This entry collects calculated values of the maximum shift of a host atom and outward shift of the neighbours for 12 arsenic vacancies. All calculations were carried out in Quantum ESPRESSO 7.5 at the PBEsol level.

\begin{tabular}{lrrrr}
\hline
crystal & crystal structure & defect & max. shift of a host atom (Å) & mean outward shift of neighbours (Å) \\
\hline
ScAs & rock salt & As vacancy, cell of 31 atoms & 0.06 & 0.06 \\
TaNbAs2 & Imm2 & As vacancy (next to 2 Nb and 4 Ta), −2.4\% biaxial strain in the (001) plane, cell of 35 atoms & 0.06 & -0.03 \\
BaRh2As2 & I4/mmm & As vacancy, cell of 24 atoms & 0.08 & -0.02 \\
Cu2As & P4/nmm & As vacancy, cell of 23 atoms & 0.12 & -0.05 \\
InAs & zinc blende & As vacancy, cell of 31 atoms & 0.31 & -0.31 \\
Al4In2As5N & P3m1 & As vacancy (site 2 of 5), cell of 35 atoms & 0.32 & -0.29 \\
In4AsP3 & Amm2 & As vacancy, cell of 31 atoms & 0.40 & -0.32 \\
GaIn4As5 & R3m & As vacancy (site 2 of 5), cell of 29 atoms & 0.41 & -0.34 \\
Ga5SbAs4 & R3m & As vacancy (site 4 of 4), cell of 29 atoms & 0.48 & -0.35 \\
Ga2In3As2P3 & R3m & As vacancy (next to 1 Ga and 3 In), cell of 29 atoms & 0.49 & -0.29 \\
In8As5P3 & Pm & As vacancy (site 2 of 5), cell of 31 atoms & 0.61 & -0.19 \\
BAsO4 & I-4 & As vacancy, cell of 29 atoms & 0.94 & -0.42 \\
\hline
\end{tabular}

The maximum shift of a host atom and the outward shift of the neighbours tend to move in opposite directions: where the maximum shift of a host atom is larger, the outward shift of the neighbours is mostly smaller. The tendency does not hold for the As vacancy in In8As5P3 and the As vacancy in In4AsP3. With a maximum shift of a host atom of 0.61 Å, the As vacancy in In8As5P3 exceeds the As vacancy in In4AsP3 (0.40 Å) in this respect, but its outward shift of the neighbours of -0.19 Å is larger than that of the As vacancy in In4AsP3, which is -0.32 Å. The As vacancy in Ga2In3As2P3 is a further exception when compared with the As vacancy in GaIn4As5. Its maximum shift of a host atom is larger (0.49 Å, compared with 0.41 Å for the As vacancy in GaIn4As5), whereas its outward shift of the neighbours is larger (-0.29 Å, compared with -0.34 Å).